## Electron affinity and minimum direct gap for a set of films that contain gallium

The table lists 11 films that contain gallium together with their electron affinity and minimum direct gap, calculated with RPBE in SIESTA 5.4.2. The geometries on which these values rest were obtained by relaxation with PBEsol.

| crystal | crystal structure | film | electron affinity (eV) | minimum direct gap (eV) |
|---|---|---|---|---|
| MgScGaO4(11-20) | R3m | 8.2 Å | 2.185 | 3.24 |
| NbGaO4(010) | Cmmm | 6.7 Å | 4.132 | 2.87 |
| Ga2O3(100) | C2/m | 6.0 Å | 4.530 | 2.36 |
| LiGaTe2(11-20) | R3m | 4.3 Å | 3.322 | 2.35 |
| AlGaO3(11-20) | R3c | 9.8 Å | 4.535 | 2.35 |
| Al2GaN3(100) | Cmc2_1 | 4.7 Å | 3.342 | 1.95 |
| Ga3As2P(10-10) | P6_3mc | 6.8 Å | 3.532 | 1.26 |
| AlGa2SbAs2(100) | Imm2 | 4.1 Å | 3.489 | 1.24 |
| GaInN2(100) | Pmn2_1 | 6.7 Å | 4.111 | 1.14 |
| Ga4InSb5(11-20) | R3m | 8.8 Å | 3.606 | 1.13 |
| GaInAs2(11-20) | R3m | 6.2 Å | 4.371 | 0.71 |

The largest minimum direct gap in the table belongs to MgScGaO4(11-20), with 3.24 eV, and the smallest to GaInAs2(11-20), with 0.71 eV. The minimum direct gap gives no reliable indication of the electron affinity in this set. A similar minimum direct gap does not imply a similar electron affinity. For Ga2O3(100) and LiGaTe2(11-20) the minimum direct gap is 2.36 eV and 2.35 eV, while the electron affinity is 4.530 eV and 3.322 eV. A mean minimum direct gap of 2.71 eV is found for the 4 crystals that contain oxygen, and one of 1.40 eV for the rest.